Computed maximum gap near the Fermi level and change in volume per atom for point defects in crystals that contain gallium

Here we report calculated maximum gap near the Fermi level and change in volume per atom for 7 point defects in crystals that contain gallium. All values come from r2SCAN calculations run in the unnamed plane-wave code.

```
crystal     crystal structure                      defect  max. gap near the Fermi level (eV)  change in volume (%)
Ga2Ag2Te3S                 C2  Sb-doped, cell of 32 atoms                                 0.5                 -0.12
Al5GaAs2P4               P3m1  Pb-doped, cell of 48 atoms                                 0.8                  1.36
Ga2SbAs                  Pmm2                    16.7% Sn                                 0.3                  1.95
GaInHgTe4                 I-4  Ge-doped, cell of 35 atoms                                 0.7                 -0.60
AgGaS2                  I-42d                      25% In                                 1.3                  3.45
GaN                  wurtzite                    4.17% Re                                 2.5                  0.88
GaAs                 wurtzite  Li-doped, cell of 36 atoms                                 0.9                 -0.10
```

Knowing the change in volume per atom of a crystal in this set says little about its maximum gap near the Fermi level. GaN with 4.17% Re has the largest maximum gap near the Fermi level in the table, at 2.5 eV, and Ga2SbAs with 16.7% Sn has the smallest maximum gap near the Fermi level, at 0.3 eV.